# The maximum gap near the Fermi level and distance to the site's neighbours of point defects in crystals that contain germanium from calculation

Using the unnamed code, I obtained the maximum gap near the Fermi level and distance to the site's neighbours of 13 point defects in crystals that contain germanium at the PBEsol level. These calculated values are listed in the table.

| crystal | crystal structure | defect | max. gap near the Fermi level (eV) | mean distance to neighbours (Å) |
|---|---|---|---|---|
| BeCdGe2P4 | I-4 | Cu-doped, cell of 40 atoms | 0.82 | 2.244 |
| LiGe2N3 | Cmc2_1 | In-doped, cell of 36 atoms | 2.48 | 2.092 |
| GeS2 | I-42d | 3.12% Te | 1.77 | 2.544 |
| ZnCu2GeS4 | Pmn2_1 | In-doped, cell of 32 atoms | 0.51 | 2.446 |
| Ge2N2O | Cmc2_1 | 12.5% P | 2.42 | 2.258 |
| Zr2HfGeO8 | Pm | Nb-doped, cell of 24 atoms | 3.61 | 1.977 |
| ZnGeO3 | Pnma | S-doped, cell of 40 atoms | 1.46 | 2.236 |
| Mg2GeO4 | spinel | Cd-doped, cell of 56 atoms | 2.70 | 2.226 |
| Sc2Ge2O7 | C2/m | B-doped, cell of 33 atoms | 3.65 | 1.494 |
| GeO2 | P4_12_12 | Br-doped, cell of 24 atoms | 1.98 | 2.597 |
| Ge2SnC3 | Cc | N-doped, cell of 36 atoms | 1.30 | 2.086 |
| SiGe | zinc blende | 6.25% In | 0.35 | 2.561 |
| Al6Ge5 | R-3c | As-doped, cell of 66 atoms | 0.32 | 2.644 |

At 2.644 Å, the distance to the site's neighbours of As-doped Al6Ge5 is the largest in the table. The smallest distance to the site's neighbours, 1.494 Å, belongs to B-doped Sc2Ge2O7. As a rule, though not without exception, a crystal with a larger maximum gap near the Fermi level has a smaller distance to the site's neighbours here.

This does not hold for Ge2N2O with 12.5% P and N-doped Ge2SnC3. Although Ge2N2O with 12.5% P has the larger maximum gap near the Fermi level (2.42 eV against 1.30 eV), its distance to the site's neighbours (2.258 Å) is larger than that of N-doped Ge2SnC3 (2.086 Å). With maximum gaps near the Fermi level of 3.61 eV and 3.65 eV, Nb-doped Zr2HfGeO8 and B-doped Sc2Ge2O7 are almost alike in this respect. Their distances to the site's neighbours, however, are distinctly different: 1.977 Å and 1.494 Å.